### Longitudinal speed of sound, maximum atomic spin moment and elastic constant C12 of crystals of two elements

The values in the following table are longitudinal speed of sound, maximum atomic spin moment and elastic constant C12 for 9 crystals of two elements, all computed with PBEsol in the unnamed plane-wave code.

\begin{tabular}{lrrrr}
\hline
crystal & structure & longitudinal speed of sound (km/s) & max. spin moment of an atom (μB) & C12 (GPa) \\
\hline
GdBi & rock salt & 3.2 & 6.947 & 13 \\
GdAs & rock salt & 4.3 & 6.933 & 20 \\
CrPd4 & I4/m & 4.9 & 2.891 & 140 \\
MnZn3 & Cu3Au type & 4.8 & 2.551 & 77 \\
Fe3Ag & Cu3Au type & 5.4 & 2.540 & 162 \\
CoPt7 & Fm-3m & 4.4 & 2.108 & 231 \\
Al3Fe4 & I4/mmm & 6.2 & 2.108 & 96 \\
NiPd & P4/mmm & 5.4 & 0.818 & 128 \\
AlFe & CsCl type & 7.5 & 0.704 & 146 \\
\hline
\end{tabular}

Crystals with a larger maximum atomic spin moment tend to have a lower longitudinal speed of sound, though not in every case. Compare CrPd4 and CoPt7: maximum atomic spin moment 2.891 μB and 2.108 μB, longitudinal speed of sound 4.9 km/s and 4.4 km/s. Here the crystal with the larger maximum atomic spin moment has the higher longitudinal speed of sound, against the trend. The highest longitudinal speed of sound in the table belongs to AlFe (7.5 km/s), the lowest to GdBi (3.2 km/s).